The table below lists the outward shift of the neighbours, defect formation energy and maximum shift of a host atom of 14 point defects in crystals that contain arsenic, all calculated with r2SCAN in the unnamed code.

```
crystal	crystal structure	defect	mean outward shift of neighbours (Å)	defect formation energy (eV)	max. shift of a host atom (Å)
AlGaAsN	P3m1	Al-on-Ga antisite, cell of 36 atoms	-0.1	-1.235	0.08
Nb2AsP	Imm2	P-on-As antisite, +2% biaxial strain in the (001) plane, cell of 36 atoms	0.0	-0.478	0.05
Al2InAs2P	P3m1	P-on-As antisite (next to 4 Al), cell of 54 atoms	-0.1	-0.139	0.06
In4SbAs3	Cm	Sb-on-As antisite (site 2 of 4), cell of 32 atoms	0.1	0.428	0.16
Tl3AsSe3	R3m	Se-on-As antisite, cell of 28 atoms	0.1	1.287	0.18
Ga2In2SbAs3	R3m	Ga-on-As antisite (next to 3 Ga and 1 In), cell of 32 atoms	-0.1	1.529	0.12
K2GeAs2	Ibam	As vacancy, cell of 29 atoms	-0.1	1.739	0.31
RbCd4As3	R-3m	Cd vacancy (3-fold site), cell of 31 atoms	-0.1	2.091	0.29
Ga4In3Sb6As	Cm	Sb vacancy (site 2 of 6), cell of 27 atoms	-0.4	2.507	1.05
NaZnAs	P4/nmm	As-on-Na antisite, cell of 24 atoms	0.0	2.613	0.07
Ga2In3As3P2	R3m	P-on-Ga antisite (next to 4 As), cell of 30 atoms	0.0	2.651	0.09
Ga3InSb2As2	Pmm2	Ga vacancy (site 1 of 2), cell of 31 atoms	-0.3	2.697	0.52
Ga2SbAs	R3m	Sb vacancy, cell of 27 atoms	-0.3	2.745	0.63
AlGa7As8	Pm	As vacancy (site 5 of 6), cell of 31 atoms	-0.2	3.723	0.71
```

In most cases, a crystal with a higher defect formation energy also showed a larger maximum shift of a host atom. One case ran the other way: the As-on-Na antisite in NaZnAs, with the higher defect formation energy (2.613 eV against 1.287 eV for the Se-on-As antisite in Tl3AsSe3), had a maximum shift of a host atom of 0.07 Å, smaller than the 0.18 Å of the Se-on-As antisite in Tl3AsSe3. The P-on-Ga antisite in Ga2In3As3P2 and the Ga vacancy in Ga3InSb2As2 had nearly the same defect formation energy (2.651 eV and 2.697 eV) but clearly different values of maximum shift of a host atom (0.09 Å and 0.52 Å). Energies of the neutral defects were referenced to the pure elements, with which atoms were exchanged.